Density of states near the Fermi level and work function of films that contain phosphorus: calculated values

Please find below the density of states near the Fermi level and work function of 9 films that contain phosphorus, which I calculated with PBE in VASP. The calculations used crystal structures that had previously been relaxed with PBEsol.

| crystal | crystal structure | film | DOS within 0.2 eV of the Fermi level (states/eV per atom) | work function (eV) |
|---|---|---|---|---|
| TaNbAsP(100) | Imm2 | 8.4 Å | 0.60 | 4.70 |
| AlInP2(110) | – | 8 Å, Al at the surface | 0.29 | 5.04 |
| Ni5P8Se2(001) | – | 14 Å, Se at the surface | 0.35 | 4.75 |
| In2AsP(11-20) | R-3m | 5.9 Å | 0.76 | 4.56 |
| Ru3SbP2(100) | – | 8 Å, Sb at the surface | 0.75 | 4.32 |
| NiMoP2(11-20) | P6_3/mmc | 8.3 Å | 0.56 | 4.67 |
| BaRu2P2(101) | I4/mmm | 11.4 Å | 0.54 | 4.22 |
| In3SbP2(100) | – | 8 Å, P at the surface | 0.64 | 4.41 |
| AuPd2P(010) | – | 7 Å, Au at the surface | 0.38 | 4.97 |

Of the crystals in the table, AlInP2(110) has the largest work function, at 5.04 eV, and BaRu2P2(101) has the smallest work function, at 4.22 eV. There is a general tendency for the density of states near the Fermi level to be lower where the work function is larger. For In2AsP(11-20) and BaRu2P2(101) the tendency is reversed. The work function is 4.56 eV for In2AsP(11-20) and 4.22 eV for BaRu2P2(101), while the density of states near the Fermi level is 0.76 states/eV per atom and 0.54 states/eV per atom, so that the density of states near the Fermi level of In2AsP(11-20) is higher despite its larger work function.